Films with (110) faces, calculated ionisation energy, mean nearest-neighbour distance and band gap

Calculated values of ionisation energy, mean nearest-neighbour distance and band gap for 8 films with (110) faces follow. Method: r2SCAN. Program: VASP 6.6.1.

| crystal | crystal structure | film | ionisation energy (eV) | mean nearest-neighbour distance (Å) | band gap (eV) |
|---|---|---|---|---|---|
| RbBr(110) | rock salt | 14.9 Å | 5.70 | 3.40 | 4.438 |
| Na3Sb(110) | Fm-3m | 10.7 Å | 3.36 | 3.10 | 0.675 |
| InSb(110) | zinc blende | 4.6 Å | 5.01 | 2.79 | 1.295 |
| TiCoBi(110) | half-Heusler | 6.3 Å | 4.22 | 2.48 | 0.153 |
| AlAs(110) | – | 12 Å, As at the surface | 5.62 | 2.44 | 1.378 |
| GaCuSe2(110) | I-42d | 5.9 Å | 5.51 | 2.36 | 0.897 |
| MgO(110) | rock salt | 6.0 Å | 4.91 | 1.99 | 2.578 |
| SiO2(110) | I-42d | 10.6 Å | 8.45 | 1.59 | 4.368 |

The band gap is largest for RbBr(110) and smallest for TiCoBi(110), at 4.438 eV and 0.153 eV. As a rule, the band gap is larger where the ionisation energy is higher. GaCuSe2(110) and MgO(110) run against the tendency. GaCuSe2(110) has the higher ionisation energy, 5.51 eV against 4.91 eV, yet the smaller band gap, 0.897 eV against 2.578 eV. RbBr(110) and AlAs(110) have nearly the same ionisation energy (5.70 eV and 5.62 eV) but clearly different band gap (4.438 eV and 1.378 eV).